We look at 8 crystals of space group Pc that contain oxygen. Their lattice parameter a and lattice parameter b were calculated with PBEsol. The code was GPAW 26.7.0.

```
crystal	a (Å)	b (Å)
TaAsO4	5.06	5.50
MgZnO2	6.08	5.65
HfTiO4	4.94	4.96
HfWO4	5.01	5.01
ZnCdSiGeO6	5.03	5.12
TaSbO4	5.24	5.57
ScTaO4	5.01	5.07
Pt2GeCO2	5.27	5.41
```

There is a tendency here. A larger lattice parameter a mostly means a larger lattice parameter b. The tendency does not hold for Pt2GeCO2 and TaAsO4. The lattice parameter a is 5.27 Å for Pt2GeCO2 and 5.06 Å for TaAsO4. The lattice parameter b is 5.41 Å for Pt2GeCO2 and 5.50 Å for TaAsO4, so smaller for Pt2GeCO2.